The table gives calculated values of the minimum direct gap and mean nearest-neighbour distance for 9 crystals that contain carbon. The calculations were done in VASP with PBEsol.

<table>
<tr><th>crystal</th><th>structure</th><th>minimum direct gap (eV)</th><th>mean nearest-neighbour distance (Å)</th></tr>
<tr><td>CO2</td><td>P4_12_12</td><td>6.654</td><td>1.374</td></tr>
<tr><td>CsLuC2O6</td><td>C2/c</td><td>4.580</td><td>1.547</td></tr>
<tr><td>KAuC2N2</td><td>R-3</td><td>2.410</td><td>1.577</td></tr>
<tr><td>SiC4</td><td>R-3m</td><td>2.738</td><td>1.606</td></tr>
<tr><td>CaP2C</td><td>R-3m</td><td>0.700</td><td>1.963</td></tr>
<tr><td>SrP2C</td><td>R-3m</td><td>0.791</td><td>2.004</td></tr>
<tr><td>Li4SiCS6</td><td>C2</td><td>1.538</td><td>2.068</td></tr>
<tr><td>SrAs2C</td><td>R-3m</td><td>0.628</td><td>2.117</td></tr>
<tr><td>Li2As2C</td><td>I4/mmm</td><td>0.656</td><td>2.128</td></tr>
</table>

Looking at the mean nearest-neighbour distance, the two ends of the range are Li2As2C with 2.128 Å and CO2 with 1.374 Å. On the whole, the mean nearest-neighbour distance tends to be smaller where the minimum direct gap is larger. An exception is Li4SiCS6: its minimum direct gap is larger than that of CaP2C (1.538 eV against 0.700 eV), yet its mean nearest-neighbour distance is larger (2.068 Å against 1.963 Å).